The table lists the gap between filled and empty levels and maximum atomic spin moment of 6 point defects in crystals that contain boron, calculated with r2SCAN in GPAW 26.7.0. Structural relaxation was performed with PBE before the property calculations.

| crystal | crystal structure | defect | gap between filled and empty levels (eV) | max. spin moment of an atom (μB) |
|---|---|---|---|---|
| KBe2BO3F2 | R32 | K vacancy, cell of 35 atoms | 0.000 | 0.1 |
| BP | – | Ge-doped, sheet, cell of 32 atoms | 0.132 | 0.1 |
| BN | I-4m2 | B vacancy, −2% biaxial strain in the (001) plane, cell of 31 atoms | 0.685 | 0.3 |
| Ga3BAs4 | P-43m | H interstitial, cell of 33 atoms | 0.245 | 0.3 |
| B6P | R-3m | P vacancy, cell of 27 atoms | 0.390 | 0.3 |
| GaBP2 | R3m | Cu interstitial, +1% biaxial strain in the (0001) plane, cell of 29 atoms | 0.000 | 0.1 |

Crystals with a larger maximum atomic spin moment tend to have a larger gap between filled and empty levels.